Table of volume per atom and density of states near the Fermi level for crystals that contain zinc

For 9 crystals that contain zinc, the table gives the volume per atom and density of states near the Fermi level as calculated in VASP at the PBEsol level.

| crystal | structure | volume per atom (Å³) | DOS within 0.2 eV of the Fermi level (states/eV per atom) |
|---|---|---|---|
| Zn2AlCu5 | I4/mmm | 12.18 | 0.268 |
| V2ZnAl | P4/mmm | 13.47 | 0.727 |
| TiZnCu2 | Heusler | 12.91 | 0.413 |
| ZnNi2Pb | Heusler | 14.16 | 0.545 |
| Zn2SnSeS2 | Imm2 | 19.15 | 0.208 |
| Zn4CI4 | I4/mmm | 21.70 | 0.300 |
| YZnSn | Ima2 | 22.19 | 0.604 |
| Zn2Co6SeC | P4/mmm | 12.62 | 1.129 |
| Mn3Zn2Au | P-3m1 | 14.10 | 0.785 |

The density of states near the Fermi level is highest for Zn2Co6SeC, at 1.129 states/eV per atom, and lowest for Zn2SnSeS2, at 0.208 states/eV per atom. Sorting the rows by volume per atom leaves the density of states near the Fermi level without any recognisable pattern.